Crystals of three elements: calculated elastic constant C33, Young's modulus and mean nearest-neighbour distance

Consider the 17 crystals of three elements in the table below, whose elastic constant C33, Young's modulus and mean nearest-neighbour distance have been obtained from PET-OMat-S calculations run in UPET.

| crystal | C33 (GPa) | Young's modulus (GPa) | mean nearest-neighbour distance (Å) |
|---|---|---|---|
| CrMoC2 (P6_3/mmc) | 769.59 | 582 | 2.09 |
| Ta2MoN3 (P-6) | 590.83 | 374 | 2.07 |
| Si4PbC5 (P3m1) | 422.44 | 308 | 1.92 |
| ZrAlC2 (P4/mmm) | 304.25 | 271 | 2.23 |
| Fe2PdPt (P4/mmm) | 265.37 | 212 | 2.69 |
| HfTi5Ge4 (P4/m) | 183.04 | 209 | 2.62 |
| Co2AuSn (P4/mmm) | 176.06 | 162 | 2.70 |
| Ti2CuRu (P4mm) | 209.43 | 161 | 2.59 |
| Fe3TeO6 (R3) | 159.16 | 131 | 2.03 |
| MnIn2Ni (P4/mmm) | 101.69 | 89 | 2.76 |
| InCoNi (P6_3/mmc) | 310.29 | 87 | 2.53 |
| BaTiGa4 (P6/mmm) | 71.49 | 67 | 2.75 |
| CuPd3Sn4 (P-3m1) | 128.07 | 55 | 2.72 |
| Cu8Se3S5 (P3m1) | 111.35 | 34 | 2.27 |
| MnHgTe2 (R3m) | 56.14 | 33 | 2.77 |
| Na6SiTe (P-6m2) | 33.36 | 19 | 2.97 |
| Sn6BiAs3 (R-3m) | 34.32 | 12 | 2.96 |

As a rule, though not without exceptions, a higher elastic constant C33 goes together with a smaller mean nearest-neighbour distance in this table. A case that runs against it is InCoNi, whose elastic constant C33 of 310.29 GPa exceeds the 159.16 GPa of Fe3TeO6, while its mean nearest-neighbour distance of 2.53 Å is larger than the value for Fe3TeO6, 2.03 Å. The mean nearest-neighbour distance ranges from 1.92 Å for Si4PbC5 up to 2.97 Å for Na6SiTe.